**Calculated density of states near the Fermi level, outward shift of the neighbours and maximum shift of a host atom for point defects in crystals that contain tantalum**

For 8 point defects in crystals that contain tantalum, the density of states near the Fermi level, outward shift of the neighbours and maximum shift of a host atom were obtained from PBE calculations carried out in VASP 6.6.1, and the results are compiled below.

| crystal | crystal structure | defect | DOS within 0.4 eV of the Fermi level (states/eV per atom) | mean outward shift of neighbours (Å) | max. shift of a host atom (Å) |
|---|---|---|---|---|---|
| ZrTa2C3 | P-3m1 | Ta vacancy, cell of 23 atoms | 0.3 | 0.06 | 0.07 |
| Hf3TaSi8 | C222 | Ta-on-Hf antisite (next to 4 Hf and 10 Si), cell of 24 atoms | 0.3 | -0.02 | 0.03 |
| TaW | Cmmm | Ta-on-W antisite, cell of 32 atoms | 0.8 | 0.03 | 0.03 |
| Ta5NbN6 | Cm | Ta vacancy (site 2 of 4), cell of 23 atoms | 0.2 | 0.11 | 0.17 |
| ScTaMo4 | F-43m | Ta vacancy, cell of 23 atoms | 0.8 | 0.01 | 0.02 |
| TaWMo2P4 | Cm | P vacancy (next to 3 Mo and 3 W), cell of 23 atoms | 0.5 | 0.03 | 0.07 |
| TaAlB4 | Pmmm | Al-on-B antisite (site 1 of 2), cell of 24 atoms | 0.2 | 0.19 | 0.24 |
| TaSi2 | P6_222 | Ta vacancy, cell of 26 atoms | 0.3 | -0.08 | 0.17 |

A broad inverse correlation between maximum shift of a host atom and density of states near the Fermi level is observed, with a larger maximum shift of a host atom mostly going together with a lower density of states near the Fermi level. One counterexample is found in the P vacancy in TaWMo2P4, whose maximum shift of a host atom is larger than that of the Ta-on-Hf antisite in Hf3TaSi8 (0.07 Å against 0.03 Å) while its density of states near the Fermi level is higher (0.5 states/eV per atom against 0.3 states/eV per atom). The largest maximum shift of a host atom is found for the Al-on-B antisite in TaAlB4 (0.24 Å), the smallest for the Ta vacancy in ScTaMo4 (0.02 Å).